We calculated the volume per atom, lattice thermal conductivity at 300 K and density of 12 crystals of four elements with PET-OMat-S, using UPET 0.3.1, and collect the results in the table below.

| crystal | structure | volume per atom (Å³) | lattice thermal conductivity at 300 K (W/(m K)) | density (g/cm³) |
|---|---|---|---|---|
| Al2GaAsP2 | Cm | 21.8 | 31.16 | 3.314 |
| ZnAlInO4 | R3m | 11.6 | 16.77 | 5.541 |
| Al2In2AsP3 | P3m1 | 24.2 | 29.44 | 3.868 |
| Al2In2SbP3 | Amm2 | 25.6 | 15.58 | 4.036 |
| GaIn2AsP2 | I-4m2 | 25.5 | 18.72 | 4.740 |
| Cu2ZnSnS4 | P-42c | 20.3 | 7.16 | 4.484 |
| CaTi2PbO6 | Pmm2 | 13.6 | 2.67 | 5.359 |
| BeCdSeS | P3m1 | 21.5 | 11.33 | 4.481 |
| YBi2ClO4 | P4/mmm | 17.2 | 5.22 | 7.298 |
| InGaZnO4 | Imma | 12.0 | 10.43 | 6.182 |
| Al3GaAsP3 | Pmm2 | 21.5 | 38.30 | 3.073 |
| AlGaSbP | P3m1 | 25.3 | 20.75 | 4.098 |

For the majority of entries, a crystal whose density is higher than that of another has a lower lattice thermal conductivity at 300 K. For ZnAlInO4 and Cu2ZnSnS4 the trend is reversed: ZnAlInO4 has the higher density of the two (5.541 g/cm³ against 4.484 g/cm³), while its lattice thermal conductivity at 300 K is higher (16.77 W/(m K) against 7.16 W/(m K)). Of all entries, the lattice thermal conductivity at 300 K is highest for Al3GaAsP3, at 38.30 W/(m K), and lowest for CaTi2PbO6, at 2.67 W/(m K). The 4 crystals that contain arsenic have a mean lattice thermal conductivity at 300 K of 29.41 W/(m K), compared with 11.24 W/(m K) for the remaining crystals. Calculations of this kind do not show whether all of these crystals can be made, and some of them exist only on paper.